**Mean nearest-neighbour distance and density of states near the Fermi level in films with (010) faces that contain nitrogen**

The table lists the mean nearest-neighbour distance and density of states near the Fermi level of 7 films with (010) faces that contain nitrogen, calculated with PBEsol in Quantum ESPRESSO 7.5.

| crystal | crystal structure | film | mean nearest-neighbour distance (Å) | DOS within 0.2 eV of the Fermi level (states/eV per atom) |
|---|---|---|---|---|
| Ti3CN2(010) | Immm | 8.5 Å | 2.04 | 0.305 |
| Ti4CN3(010) | C2/m | 4.5 Å | 2.05 | 0.419 |
| Ta3CN2(010) | Amm2 | 13.7 Å | 2.05 | 0.373 |
| HfTi3N2(010) | Amm2 | 10.4 Å | 2.06 | 0.745 |
| HfTiN(010) | Cmmm | 7.5 Å | 2.11 | 0.931 |
| ZrHfNbN3(010) | Imm2 | 8.9 Å | 2.18 | 0.407 |
| Hf4CN(010) | Cmmm | 3.8 Å | 2.20 | 0.930 |

The mean nearest-neighbour distance of Hf4CN(010), 2.20 Å, is the largest mean nearest-neighbour distance in the set. At the other end lies Ti3CN2(010), with 2.04 Å. The data show a tendency for the density of states near the Fermi level to be higher in crystals whose mean nearest-neighbour distance is larger. ZrHfNbN3(010) and HfTi3N2(010) depart from this tendency. ZrHfNbN3(010) has the larger mean nearest-neighbour distance (2.18 Å against 2.06 Å), yet its density of states near the Fermi level (0.407 states/eV per atom) is lower than that of HfTi3N2(010) (0.745 states/eV per atom).